### The elastic constant C13, volume per atom, density and maximum zone-centre phonon frequency without LO shift of crystals of space group R-3m from calculation

Listed below are the elastic constant C13, volume per atom, density and maximum zone-centre phonon frequency without LO shift of 15 crystals of space group R-3m. All values were calculated with PBE+D3(BJ) in VASP.

| crystal | C13 (GPa) | volume per atom (Å³) | density (g/cm³) | max. phonon at Γ, no LO shift (cm⁻¹) |
|---|---|---|---|---|
| MgI2 | 6.13 | 33.58 | 4.58 | 267 |
| CdI2 | 8.58 | 35.42 | 5.72 | 133 |
| CdBr2 | 9.75 | 29.05 | 5.19 | 160 |
| GaS | 10.55 | 21.50 | 3.93 | 359 |
| CdCl2 | 11.41 | 25.01 | 4.06 | 224 |
| MgAl2Se2S2 | 13.58 | 22.07 | 3.23 | 576 |
| Y2Te2S | 14.00 | 28.86 | 5.35 | 240 |
| Sc2Se3 | 15.59 | 23.28 | 4.66 | 293 |
| In2S3 | 18.64 | 22.09 | 4.90 | 288 |
| Bi2S3 | 22.02 | 25.47 | 6.70 | 264 |
| In2Se3 | 22.42 | 24.95 | 6.21 | 195 |
| Bi2Te2S | 24.66 | 30.61 | 7.65 | 192 |
| Bi2Te2Se | 26.02 | 31.70 | 7.88 | 150 |
| Sb2Te3 | 28.67 | 31.45 | 6.61 | 168 |
| As | 30.49 | 20.99 | 5.93 | 238 |

Where the density is higher, the elastic constant C13 is mostly higher as well. CdI2 runs against this tendency: its density is higher than that of MgAl2Se2S2 (5.72 g/cm³ vs. 3.23 g/cm³), but its elastic constant C13 is lower (8.58 GPa vs. 13.58 GPa). Likewise, Bi2S3 has a higher density than As (6.70 g/cm³ vs. 5.93 g/cm³) but a lower elastic constant C13 (22.02 GPa vs. 30.49 GPa). The mean elastic constant C13 is 9.91 GPa for the 3 crystals that contain cadmium and 19.40 GPa for the others.